We run PBEsol calculations in GPAW on 9 gallium vacancies and collect their maximum atomic spin moment and maximum gap near the Fermi level in the table below.

| crystal | crystal structure | defect | max. spin moment of an atom (μB) | max. gap near the Fermi level (eV) |
|---|---|---|---|---|
| CsGaS2 | C2/c | Ga vacancy, cell of 31 atoms | 0.24 | 1.841 |
| Ga2HgSe4 | I-4 | Ga vacancy (site 2 of 2), cell of 34 atoms | 0.09 | 0.692 |
| Ga6TeSe5 | – | Ga vacancy (next to 1 Ga, 2 Se and 1 Te), sheet, cell of 35 atoms | 0.13 | 1.255 |
| Ga2CdSe4 | I-4 | Ga vacancy (site 1 of 2), cell of 34 atoms | 0.20 | 0.243 |
| GaS | – | Ga vacancy, sheet, cell of 35 atoms | 0.14 | 2.024 |
| MnGa2S4 | I-4 | Ga vacancy (site 1 of 2), cell of 34 atoms | 4.04 | 0.448 |
| Ga2Se3 | Cc | Ga vacancy (site 2 of 2), cell of 29 atoms | 0.14 | 0.966 |
| AlGaO3 | Cm | Ga vacancy (6-fold site), cell of 29 atoms | 0.30 | 3.141 |
| GaInSe2 | – | Ga vacancy, sheet, cell of 47 atoms | 0.07 | 1.112 |

If we scan the maximum gap near the Fermi level column, the Ga vacancy in AlGaO3 comes out on top and the Ga vacancy in Ga2CdSe4 ends up at the bottom. We find no clear link between maximum gap near the Fermi level and maximum atomic spin moment across this table.